## Crystals that contain oxygen: band gap, formation energy, mean nearest-neighbour distance and density

This table holds 13 crystals that contain oxygen. The band gap, formation energy, mean nearest-neighbour distance and density shown for each were calculated with r2SCAN+D3(BJ) in the unnamed code.

| crystal | structure | band gap (eV) | formation energy (eV/atom) | mean nearest-neighbour distance (Å) | density (g/cm³) |
|---|---|---|---|---|---|
| Y2Si2O7 | P2_1/m | 6.0 | -3.54 | 1.72 | 4.106 |
| Ba2TaAlO6 | Fm-3m | 4.2 | -3.35 | 2.14 | 7.647 |
| Sr3LiNbO6 | R-3c | 3.9 | -3.06 | 2.15 | 4.981 |
| Sr2SnO4 | Cmce | 3.8 | -2.71 | 2.15 | 5.770 |
| Hf3SnO8 | Immm | 3.5 | -3.31 | 2.07 | 8.732 |
| ScZnGaO4 | Imma | 3.4 | -2.60 | 2.00 | 5.265 |
| BaSrZn2S2O2 | Amm2 | 2.8 | -2.10 | 2.25 | 5.142 |
| Sc2Zr2O7 | Fd-3m | 2.3 | -3.58 | 2.10 | 4.851 |
| MgSb2O6 | P4_2/mnm | 2.2 | -2.00 | 1.99 | 6.041 |
| Mg2BiSb3O12 | Cmm2 | 1.2 | -1.86 | 1.99 | 6.554 |
| LaZr2CuO6 | P4/mmm | 1.2 | -3.02 | 2.20 | 5.853 |
| ZnCdSn2O4 | P4/nmm | 1.1 | -1.22 | 2.13 | 6.559 |
| NbI2O | C2 | 1.1 | -1.63 | 2.33 | 5.520 |

A higher formation energy tends to come with a smaller band gap here, although the pattern is not strict. There are exceptions, such as Sr3LiNbO6 and Sc2Zr2O7: Sr3LiNbO6 has the higher formation energy (-3.06 eV/atom against -3.58 eV/atom), yet its band gap is larger (3.9 eV against 2.3 eV).

BaSrZn2S2O2 and LaZr2CuO6 do not follow the tendency either: BaSrZn2S2O2 has the higher formation energy (-2.10 eV/atom against -3.02 eV/atom), yet its band gap is larger (2.8 eV against 1.2 eV). If I take only the 3 crystals that contain zinc, the mean formation energy is -1.97 eV/atom. Without them it is -2.81 eV/atom. A similar formation energy does not guarantee a similar band gap. For Sr3LiNbO6 I get -3.06 eV/atom and 3.9 eV, for LaZr2CuO6 -3.02 eV/atom and 1.2 eV. The formation energy ranges from -3.58 eV/atom for Sc2Zr2O7 up to -1.22 eV/atom for ZnCdSn2O4.